# Crystals that contain vanadium: net spin moment per atom, density and volume per atom

For 12 crystals that contain vanadium, net spin moment per atom, density and volume per atom were calculated with PBEsol, using Quantum ESPRESSO 7.5. The results are collected below.

```
crystal               net moment per atom (μB)  density (g/cm³)  volume per atom (Å³)
Ca3VAs2C (P-6m2)                         0.324              3.7                  21.5
LaVO3 (R-3c)                             0.400              6.8                  11.6
VNiSb (half-Heusler)                     0.659              7.8                  16.4
TaVSe2O2 (Cmmm)                          0.000              7.6                  15.3
TiNbV2S8 (Pm)                            0.101              3.8                  18.1
TiNb2VSe8 (C2/m)                         0.177              6.2                  20.4
VFeCo2N (Pmmm)                           0.630              7.8                  10.2
VCo3N (Pm-3m)                            0.910              7.9                  10.1
HfVO4 (R-3m)                             0.167              8.4                   9.6
Hf3VN4 (Pmmm)                            0.176             12.3                  10.8
VPt3 (I4/mmm)                            0.116             18.4                  14.4
TaVO4 (I-4m2)                            0.320              6.8                  12.0
```

No crystal in the table exceeds the volume per atom of Ca3VAs2C, 21.5 Å³, and none falls below that of HfVO4, 9.6 Å³. For most crystals, the larger the volume per atom, the lower the density.

VPt3 and VFeCo2N go against this. VPt3 has the larger volume per atom (14.4 Å³ against 10.2 Å³), yet its density, 18.4 g/cm³, is higher than that of VFeCo2N, 7.8 g/cm³. Although the atoms of VPt3 take up more room than those of VFeCo2N, VPt3 is denser. The reason is its higher mean atomic mass, 159.05 u compared with 47.73 u. Density is mean atomic mass divided by volume per atom, so the heavier atoms outweigh the larger volume. VNiSb and LaVO3 also run against the trend. The volume per atom of VNiSb is larger (16.4 Å³ against 11.6 Å³), but the density of VNiSb, 7.8 g/cm³, is higher than the 6.8 g/cm³ found for LaVO3. The higher density of VNiSb comes from the mass of its atoms. They weigh 77.13 u on average, against 47.57 u for LaVO3. This more than offsets the larger volume per atom of VNiSb, because density is mean atomic mass over volume per atom. A mean volume per atom of 10.4 Å³ holds for the 3 crystals that contain nitrogen. The rest average 15.5 Å³.